In the following table I have gathered the mean nearest-neighbour distance and formation energy of 10 crystals of four elements, which were obtained from HSE06 calculations carried out in the unnamed plane-wave code.

```
crystal,mean nearest-neighbour distance (Å),formation energy (eV/atom)
MgCdPb2As4 (I-4),2.6536,-0.14
In2CuBiSe2 (I-4m2),2.6128,-0.34
Cu2HgSiSe4 (I-42m),2.3813,-0.42
MgCu2SiSe4 (I-42m),2.3667,-0.69
Ga2Cu2Se3S (C2),2.3512,-0.66
MnCu3Se2S2 (Cmm2),2.2748,-0.32
Ba2ZrTaO6 (Fm-3m),2.2104,-3.17
BaNaTi2O6 (P4/mmm),2.1200,-2.68
Ta2WCN2 (Pm),2.0710,-0.71
ZnCdSn2O6 (R3),2.0552,-1.50
```

There is a tendency in the table for a larger mean nearest-neighbour distance to go together with a higher formation energy, even if not every crystal fits it. An example that breaks the trend is Cu2HgSiSe4, whose mean nearest-neighbour distance of 2.3813 Å is larger than the 2.2748 Å of MnCu3Se2S2, but whose formation energy of −0.42 eV/atom is lower than the −0.32 eV/atom of MnCu3Se2S2. The crystals Ba2ZrTaO6 and Ta2WCN2 break the pattern as well, since Ba2ZrTaO6 combines the larger mean nearest-neighbour distance of the two (2.2104 Å vs. 2.0710 Å) with a lower formation energy (−3.17 eV/atom vs. −0.71 eV/atom). At 2.6536 Å, the mean nearest-neighbour distance of MgCdPb2As4 is the largest in the table, whereas ZnCdSn2O6 has the smallest mean nearest-neighbour distance, with 2.0552 Å.